## Values of net spin moments per atom in crystals that contain iron

For 7 crystals that contain iron, we calculated the net spin moments per atom with TPSS, using Quantum ESPRESSO 7.5. The results are collected in the table below. The crystal structures had been relaxed with PBE before these calculations. The mean atomic mass in the table is not a calculated quantity. It follows directly from the chemical formula.

```
crystal             net moment per atom (μB)  mean atomic mass (u)
FeIrP (Amm2)                            0.69                  93.0
FeCoP (Amm2)                            0.71                  48.6
MnFe2Ni7Pd2 (Pmm2)                      1.25                  65.9
La2AlFeO6 (R-3)                         0.50                  45.7
Fe3CoB4 (Pm)                            0.48                  33.7
Sc2AlFeO6 (R-3)                         0.50                  26.9
FeNiPt2 (P4/mmm)                        1.23                 126.2
```

Of all the entries, MnFe2Ni7Pd2 reaches the largest net spin moment per atom (1.25 μB), while Fe3CoB4 has the smallest net spin moment per atom (0.48 μB). The net spin moment per atom and the mean atomic mass largely go together in this set: a larger net spin moment per atom usually comes with a higher mean atomic mass. One exception is given by FeCoP and FeIrP: the net spin moment per atom is larger for FeCoP (0.71 μB) than for FeIrP (0.69 μB), while the mean atomic mass is lower for FeCoP (48.6 u) than for FeIrP (93.0 u). Although their net spin moment per atom is nearly identical, 1.25 μB for MnFe2Ni7Pd2 and 1.23 μB for FeNiPt2, the two differ clearly in mean atomic mass, with 65.9 u and 126.2 u.